Bulk modulus and density across a set of crystals of space group Pm-3m

Using PBEsol calculations run in the unnamed code, the bulk modulus and density were determined for 11 crystals of space group Pm-3m. The results are shown below. Unlike the other columns, the mean atomic mass does not come from the calculations. It is fixed by the formula of each crystal.

```json
[
  {"crystal": "TaW3C4", "bulk modulus (GPa)": 380.2, "density (g/cm³)": 15.57, "mean atomic mass (u)": 97.56},
  {"crystal": "Sr3GaO", "bulk modulus (GPa)": 42.2, "density (g/cm³)": 4.44, "mean atomic mass (u)": 69.72},
  {"crystal": "SrPb3O4", "bulk modulus (GPa)": 99.0, "density (g/cm³)": 9.32, "mean atomic mass (u)": 96.65},
  {"crystal": "Ni3PdSi8", "bulk modulus (GPa)": 151.2, "density (g/cm³)": 5.09, "mean atomic mass (u)": 42.26},
  {"crystal": "Al8CoNi3", "bulk modulus (GPa)": 121.5, "density (g/cm³)": 4.21, "mean atomic mass (u)": 37.57},
  {"crystal": "Ca3SnO", "bulk modulus (GPa)": 59.8, "density (g/cm³)": 3.89, "mean atomic mass (u)": 50.99},
  {"crystal": "VO", "bulk modulus (GPa)": 283.7, "density (g/cm³)": 5.74, "mean atomic mass (u)": 33.47},
  {"crystal": "Yb3SnO", "bulk modulus (GPa)": 70.9, "density (g/cm³)": 10.43, "mean atomic mass (u)": 130.77},
  {"crystal": "Cd3PbTe4", "bulk modulus (GPa)": 52.2, "density (g/cm³)": 7.67, "mean atomic mass (u)": 131.85},
  {"crystal": "CoRu3Si8", "bulk modulus (GPa)": 185.5, "density (g/cm³)": 5.71, "mean atomic mass (u)": 48.90},
  {"crystal": "CaB6", "bulk modulus (GPa)": 152.7, "density (g/cm³)": 2.48, "mean atomic mass (u)": 14.99}
]
```

The density ranges from 2.48 g/cm³ for CaB6 to 15.57 g/cm³ for TaW3C4. On the whole, the density follows the mean atomic mass, with crystals of higher mean atomic mass mostly showing a higher density. Comparing Ca3SnO with VO shows a departure from the tendency: Ca3SnO has the higher mean atomic mass (50.99 u versus 33.47 u) but the lower density (3.89 g/cm³ versus 5.74 g/cm³). Density is the mean atomic mass divided by the volume per atom. For Ca3SnO the mean atomic mass is higher than for VO, but the volume per atom is larger still in proportion, 21.8 Å³ against 9.7 Å³. This is why Ca3SnO is the less dense crystal. The mean atomic mass is nearly identical for TaW3C4 and SrPb3O4, at 97.56 u and 96.65 u, but their density differs markedly, being 15.57 g/cm³ and 9.32 g/cm³ respectively.